All values in the following table come from PBE calculations in GPAW with local orbitals and give the surface energy and work function of 8 films with (001) faces.

```
crystal	crystal structure	film	surface energy (J/m²)	work function (eV)
Fe(001)	bcc	4.2 Å	3.221	3.2
HfC(001)	rock salt	7.0 Å	1.857	3.9
Ge3Sn4(001)	C2/m	12.3 Å	0.322	4.1
Ta2NbGe6(001)	C222	20.5 Å	1.739	4.4
ReTeS(001)	F-43m	10.2 Å	0.579	4.6
PtIrSi2(001)	P2_1/m	18.3 Å	1.939	4.7
Cu2Sb(001)	P4/nmm	6.2 Å	0.590	4.7
ZrSnO4(001)	I4_1/amd	6.9 Å	1.815	6.7
```

Of all the crystals in the table, ZrSnO4(001) has the largest work function at 6.7 eV, while Fe(001) has the smallest at 3.2 eV. The surface energy does not follow the work function in any recognisable pattern across this set.